For 12 crystals that contain oxygen, the table gives the band gaps as calculated with LDA in GPAW 26.7.0. The structures come from a prior relaxation with r2SCAN. The mean atomic mass follows from the formula alone and is not a result of the calculations.

| crystal | structure | band gap (eV) | mean atomic mass (u) |
|---|---|---|---|
| ZrHf3O8 | I-42m | 4.34 | 62.9 |
| ZrO2 | C2/m | 4.32 | 41.1 |
| LuTaO4 | C2/m | 3.68 | 70.0 |
| Sr6HfO8 | Fm-3m | 3.51 | 55.5 |
| PbSO3 | P2_1/m | 3.07 | 57.5 |
| TiSi2GeO8 | P-1 | 1.63 | 25.4 |
| WMoO6 | P2_1 | 1.33 | 47.0 |
| GeSnO4 | Pnc2 | 1.32 | 42.6 |
| In2O3 | Ia-3 | 0.99 | 55.5 |
| LaZnO2 | P4/mmm | 0.00 | 59.1 |
| LaTiTeO2 | P4/mmm | 0.00 | 69.3 |
| SrRuO3 | cubic perovskite | 0.00 | 47.3 |

Across the table, the mean atomic mass does not follow the band gap in any clear way. The mean atomic mass separates ZrHf3O8 (62.9 u) clearly from ZrO2 (41.1 u), even though their values of band gap are nearly equal at 4.34 eV and 4.32 eV.